Below are calculated values of surface energy, electron affinity and band gap for 8 films with (11-20) faces that contain arsenic. The calculations used PBE in VASP.

| crystal | crystal structure | film | surface energy (J/m²) | electron affinity (eV) | band gap (eV) |
|---|---|---|---|---|---|
| AlGaBiAs(11-20) | R3m | 8.6 Å | 0.34 | 3.93 | 0.612 |
| In2AsP(11-20) | R3m | 6.4 Å | 0.54 | 4.42 | 0.635 |
| GaAs(11-20) | wurtzite | 8.1 Å | 0.47 | 3.82 | 1.361 |
| GaInAs2(11-20) | R3m | 10.6 Å | 0.44 | 4.18 | 0.705 |
| GaIn2Sb2As(11-20) | P3m1 | 6.7 Å | 0.40 | 4.37 | 0.360 |
| InAs(11-20) | wurtzite | 8.7 Å | 0.38 | 4.09 | 1.000 |
| Ga2InSbAs2(11-20) | P3m1 | 8.5 Å | 0.33 | 3.97 | 0.796 |
| AlGa4As5(11-20) | R3m | 6.1 Å | 0.63 | 4.73 | 0.340 |

Where the band gap is larger, the electron affinity is mostly smaller. GaInAs2(11-20) has a larger band gap than AlGaBiAs(11-20), at 0.705 eV against 0.612 eV. Yet its electron affinity is larger, at 4.18 eV against 3.93 eV. The band gap is largest for GaAs(11-20), with 1.361 eV. It is smallest for AlGa4As5(11-20), with 0.340 eV.